## Substitution energy and change in volume per atom of oxygen-doped crystals

The table lists the substitution energy and change in volume per atom of 8 oxygen-doped crystals, calculated with r2SCAN in VASP.

| crystal | crystal structure | defect | substitution energy (eV) | change in volume (%) |
|---|---|---|---|---|
| Si3Sn3N8 | P-6 | O-doped, cell of 28 atoms | -0.65 | 1.178 |
| TaNb3N4 | Cm | O-doped, cell of 24 atoms | -1.04 | 0.131 |
| AlN | P6_3/mmc | O-doped, cell of 48 atoms | 0.78 | 0.809 |
| ScInN2 | P2/m | O-doped, cell of 24 atoms | -1.91 | 0.403 |
| HfTiC2 | R-3m | O-doped, cell of 28 atoms | -4.53 | -0.127 |
| Si2GeN4 | P2_1/m | O-doped, cell of 28 atoms | 1.08 | 1.400 |
| ZrHf3Nb4N8 | P-6m2 | O-doped, cell of 32 atoms | -1.18 | 0.189 |
| Ti8C5 | R-3m | O-doped, cell of 26 atoms | -4.04 | -0.623 |

Highest value of change in volume per atom: O-doped Si2GeN4, 1.400 %. Lowest value: O-doped Ti8C5, -0.623 %. In most cases, a crystal whose substitution energy is higher also has a larger change in volume per atom. An exception: O-doped TaNb3N4, with a higher substitution energy than O-doped ScInN2 (-1.04 eV against -1.91 eV), has a change in volume per atom of 0.131 %, which is smaller than the 0.403 % of O-doped ScInN2. Defect energies are for neutral defects, with atoms exchanged with the pure elements.